For this exercise we calculated the minimum direct gaps of 10 crystals of three elements with optB88-vdW, using Quantum ESPRESSO, and collected the results in the table. The structures used here were not relaxed with the same method: they had been relaxed with r2SCAN beforehand. Unlike the other values, the mean atomic mass needs no calculation beyond the formula.

| crystal | structure | mean atomic mass (u) | minimum direct gap (eV) |
|---|---|---|---|
| Zr3HfO8 | I-42m | 48.35 | 4.25 |
| Cs2TeCl6 | Fm-3m | 67.35 | 2.83 |
| Cs2PdF6 | Fm-3m | 54.03 | 2.43 |
| SrCu2O2 | I4_1/amd | 49.34 | 1.96 |
| BaCu2O2 | I4_1/amd | 59.28 | 1.48 |
| Cs2PbCl6 | Fm-3m | 76.19 | 1.29 |
| KHgS | C2/m | 90.58 | 1.04 |
| Ag3SBr | R32 | 87.11 | 0.96 |
| Ag3SBr | R3 | 87.11 | 0.89 |
| BeCd4Se5 | I-4 | 85.35 | 0.88 |

Crystals with a larger minimum direct gap mostly have a lower mean atomic mass, although this is a tendency rather than a strict rule. The tendency does not hold for KHgS and BeCd4Se5. The minimum direct gap of KHgS is larger, 1.04 eV against 0.88 eV, but its mean atomic mass, 90.58 u, is higher than that of BeCd4Se5, 85.35 u. Averaged over the 3 crystals that contain sulfur, the minimum direct gap is 0.96 eV. For the remaining crystals the average is 2.16 eV. The minimum direct gap ranges from 0.88 eV for BeCd4Se5 to 4.25 eV for Zr3HfO8.